**Computed mean nearest-neighbour distance, formation energy and maximum zone-centre phonon frequency without LO shift of crystals of four elements**

Here we list mean nearest-neighbour distance, formation energy and maximum zone-centre phonon frequency without LO shift for 17 crystals of four elements. The calculations used MACE-MPA-0 and were run in MACE 0.3.16. The mean atomic mass is not a calculated result. It follows from the formula.

<table>
<tr><th>crystal</th><th>mean nearest-neighbour distance (Å)</th><th>mean atomic mass (u)</th><th>formation energy (eV/atom)</th><th>max. phonon at Γ, no LO shift (cm⁻¹)</th></tr>
<tr><td>ZrTiFe2H2 (Amm2)</td><td>1.8816</td><td>42</td><td>-0.25</td><td>1183.67</td></tr>
<tr><td>Ta2Cr2CN3 (C2/m)</td><td>2.0356</td><td>65</td><td>-0.57</td><td>623.30</td></tr>
<tr><td>AlRuBi2O6 (I4/m)</td><td>2.0407</td><td>64</td><td>-1.57</td><td>606.03</td></tr>
<tr><td>Na2TaNbO6 (Cm)</td><td>2.0447</td><td>42</td><td>-2.68</td><td>882.90</td></tr>
<tr><td>NbCr2WN2 (P4/nmm)</td><td>2.0655</td><td>68</td><td>-0.51</td><td>559.71</td></tr>
<tr><td>HfTiPb2O6 (I4mm)</td><td>2.0722</td><td>74</td><td>-2.59</td><td>769.22</td></tr>
<tr><td>ZrTiGe2O6 (P4/mmm)</td><td>2.0948</td><td>38</td><td>-2.09</td><td>747.17</td></tr>
<tr><td>TiNbMo2N4 (Pmmm)</td><td>2.1145</td><td>49</td><td>-0.76</td><td>434.00</td></tr>
<tr><td>ZrRuPb2O6 (P4mm)</td><td>2.1369</td><td>70</td><td>-1.82</td><td>716.74</td></tr>
<tr><td>La2MgHfO6 (R-3)</td><td>2.1392</td><td>58</td><td>-3.51</td><td>684.75</td></tr>
<tr><td>K2NbSbO6 (Pmm2)</td><td>2.1538</td><td>39</td><td>-2.13</td><td>747.62</td></tr>
<tr><td>Ba3HfTiO7 (I4mm)</td><td>2.2221</td><td>63</td><td>-3.27</td><td>650.28</td></tr>
<tr><td>ZnAl2P2I2 (C2)</td><td>2.4381</td><td>62</td><td>-0.38</td><td>437.38</td></tr>
<tr><td>In6As4PN (Pm)</td><td>2.4935</td><td>86</td><td>-0.13</td><td>448.39</td></tr>
<tr><td>KMg2InS4 (I-42m)</td><td>2.5592</td><td>41</td><td>-1.10</td><td>305.98</td></tr>
<tr><td>ZrHfTi2Se8 (Pmm2)</td><td>2.6790</td><td>83</td><td>-0.87</td><td>194.35</td></tr>
<tr><td>Ga2In2Te3Se (Pmm2)</td><td>2.9436</td><td>104</td><td>-0.31</td><td>119.00</td></tr>
</table>

Among these crystals, the maximum zone-centre phonon frequency without LO shift of ZrTiFe2H2 is highest, at 1183.67 cm⁻¹. The maximum zone-centre phonon frequency without LO shift of Ga2In2Te3Se is lowest, at 119.00 cm⁻¹. The table shows a trend. Where the mean nearest-neighbour distance is larger, the maximum zone-centre phonon frequency without LO shift is mostly lower. One exception is K2NbSbO6. It has a larger mean nearest-neighbour distance than AlRuBi2O6 (2.1538 Å against 2.0407 Å), but its maximum zone-centre phonon frequency without LO shift is higher (747.62 cm⁻¹ against 606.03 cm⁻¹). HfTiPb2O6 and Ta2Cr2CN3 also break the trend. Mean nearest-neighbour distance: 2.0722 Å for HfTiPb2O6, 2.0356 Å for Ta2Cr2CN3. Maximum zone-centre phonon frequency without LO shift: 769.22 cm⁻¹ for HfTiPb2O6, 623.30 cm⁻¹ for Ta2Cr2CN3. So HfTiPb2O6 has the larger mean nearest-neighbour distance but the higher maximum zone-centre phonon frequency without LO shift. For the 3 crystals that contain indium, the maximum zone-centre phonon frequency without LO shift averages 291.12 cm⁻¹. For the remaining crystals it averages 659.79 cm⁻¹.